**Table of density of states near the Fermi level, mean nearest-neighbour distance and work function for films with (100) faces**

We list 15 films with (100) faces in the table below. Each row shows the density of states near the Fermi level, mean nearest-neighbour distance and work function of one crystal. These values were computed with PBE in the unnamed plane-wave code.

\begin{tabular}{lrrrrr}
\hline
crystal & crystal structure & film & DOS within 0.2 eV of the Fermi level (states/eV per atom) & mean nearest-neighbour distance (Å) & work function (eV) \\
\hline
YTiO3(100) & Pnma & 8.6 Å & 0.3 & 2.016 & 3.2 \\
Ag3Pd(100) & I4/mmm & 8.2 Å & 0.3 & 2.827 & 4.5 \\
Si2GeC(100) & Pmn2\_1 & 5.0 Å & 0.3 & 2.002 & 5.0 \\
TaWN2(100) & Imm2 & 7.3 Å & 0.4 & 2.132 & 4.6 \\
In4CuAg(100) & I422 & 13.8 Å & 0.5 & 2.809 & 3.9 \\
ZnNiSn8(100) & C222 & 9.7 Å & 0.5 & 2.672 & 4.2 \\
Ag3Sn(100) & Pmmn & 4.9 Å & 0.5 & 2.984 & 4.3 \\
ScNbB2(100) & Pmn2\_1 & 9.5 Å & 0.6 & 2.072 & 3.5 \\
Sr4PdPb(100) & Pmn2\_1 & 10.7 Å & 0.7 & 3.122 & 2.6 \\
TaNbAsP(100) & Imm2 & 8.4 Å & 0.7 & 2.503 & 4.6 \\
Ni2B(100) & I4/mcm & 9.9 Å & 0.7 & 2.043 & 4.4 \\
TaNbN(100) & P4/nmm & 6.3 Å & 0.8 & 2.116 & 3.6 \\
Co2Cu(100) & I4/mmm & 5.1 Å & 0.9 & 2.345 & 4.4 \\
TiAl3(100) & I4/mmm & 3.9 Å & 0.9 & 2.694 & 4.2 \\
Pt3W(100) & I4/mmm & 5.9 Å & 1.0 & 2.704 & 5.3 \\
\hline
\end{tabular}

The largest mean nearest-neighbour distance belongs to Sr4PdPb(100). The smallest mean nearest-neighbour distance belongs to Si2GeC(100). The mean nearest-neighbour distance does not follow the density of states near the Fermi level in any clear way here.